Collected below are 7 crystals that contain gallium and their mean nearest-neighbour distance, Fermi velocity and maximum atomic spin moment, each value the result of a PBE calculation in Quantum ESPRESSO 7.5.

```
crystal            mean nearest-neighbour distance (Å)  mean Fermi velocity (×10⁵ m/s)  max. spin moment of an atom (μB)
MnAlGa2 (Heusler)                                 2.78                            6.45                              3.63
MnGa (P4/mmm)                                     2.65                            5.09                              2.55
MnGaNi2 (I4/mmm)                                  2.54                            4.74                              3.33
MnGaNiAg (P4mm)                                   2.58                            3.65                              3.31
Cr2GaCo (Heusler)                                 2.56                            1.78                              2.26
GaNi2Ru (Heusler)                                 2.54                            1.67                              0.71
GaCuO2 (P3m1)                                     1.92                            1.43                              0.14
```

Looking at Fermi velocity alone, MnAlGa2 leads with 6.45 ×10⁵ m/s, and GaCuO2 trails with 1.43 ×10⁵ m/s. Where the Fermi velocity is higher, the maximum atomic spin moment is mostly larger too. Not every pair fits. With a Fermi velocity of 5.09 ×10⁵ m/s, MnGa is ahead of MnGaNi2 at 4.74 ×10⁵ m/s, but its maximum atomic spin moment of 2.55 μB is smaller than the 3.33 μB of MnGaNi2. The 4 crystals that contain manganese have a mean Fermi velocity of 4.98 ×10⁵ m/s, the others one of 1.63 ×10⁵ m/s.